### Films with (110) faces: surface energy, electron affinity and minimum direct gap

Listed in this table are 10 films with (110) faces, together with their surface energy, electron affinity and minimum direct gap. All values were calculated with PBEsol using Quantum ESPRESSO.

```
crystal	crystal structure	film	surface energy (J/m²)	electron affinity (eV)	minimum direct gap (eV)
AlN(110)	rock salt	17.2 Å	3.38	3.3	1.3
TiO2(110)	I4_1/amd	8.0 Å	1.16	4.4	2.6
ScPO4(110)	I4_1/amd	9.3 Å	0.89	3.6	4.3
PdPtS2(110)	Pmm2	12.1 Å	0.81	5.2	0.3
InAs(110)	zinc blende	10.8 Å	0.55	4.2	0.6
CdZnS2(110)	I-42d	7.9 Å	0.47	4.1	2.0
TiSnS4(110)	Imma	7.5 Å	0.36	5.5	0.6
HgS(110)	zinc blende	4.2 Å	0.18	4.3	1.2
CsCl(110)	CsCl type	11.5 Å	0.17	1.0	4.5
Rb4HCl3(110)	P4/mmm	12.9 Å	0.10	0.9	3.1
```

Of the crystals in the table, TiSnS4(110) has the largest electron affinity, at 5.5 eV, and Rb4HCl3(110) the smallest, at 0.9 eV. As a rule, the minimum direct gap and the electron affinity move in opposite directions in this table, although individual crystals may depart from this. An exception is found in TiO2(110) and AlN(110). The minimum direct gap of TiO2(110) is larger (2.6 eV against 1.3 eV), but its electron affinity, at 4.4 eV, is larger than that of AlN(110), at 3.3 eV. The mean electron affinity is 4.8 eV for the 4 crystals that contain sulfur, as against 2.9 eV for the rest of the table.